**Calculated density, formation energy and mean nearest-neighbour distance for crystals of space group P3m1**

Using SIESTA 5.4.2 with vdW-DF-C09, we obtained the density, formation energy and mean nearest-neighbour distance of 13 crystals of space group P3m1, listed in the table below.

| crystal | density (g/cm³) | formation energy (eV/atom) | mean nearest-neighbour distance (Å) |
|---|---|---|---|
| Al2InP2N | 3.59 | -0.36 | 2.27 |
| WMoSe4 | 8.32 | -0.40 | 2.57 |
| In5Ag9 | 9.20 | 0.08 | 2.92 |
| Al2BP2N | 2.71 | -0.61 | 1.96 |
| MgGeN2 | 4.21 | -0.64 | 1.90 |
| MgSnN2 | 4.90 | -0.52 | 2.07 |
| MgZn5O6 | 5.21 | -1.85 | 1.97 |
| Al2GaP2N | 3.20 | -0.56 | 2.17 |
| GaBP2 | 3.70 | -0.15 | 2.10 |
| ReSnSe2S2 | 6.91 | -0.19 | 2.56 |
| MgSiN2 | 3.02 | -1.13 | 1.80 |
| Ag9Sn5 | 9.04 | 0.10 | 2.92 |
| GaIn7TeSe7 | 5.53 | -0.46 | 2.67 |

Going down the group in the series MgSiN2 1.80 Å, MgGeN2 1.90 Å, MgSnN2 2.07 Å, the mean nearest-neighbour distance increases at every step. In most pairs of crystals, the one with the higher formation energy also has the larger mean nearest-neighbour distance. GaBP2 and GaIn7TeSe7 go against this tendency. GaBP2 has the higher formation energy (-0.15 eV/atom against -0.46 eV/atom), yet its mean nearest-neighbour distance, 2.10 Å, is smaller than that of GaIn7TeSe7, 2.67 Å.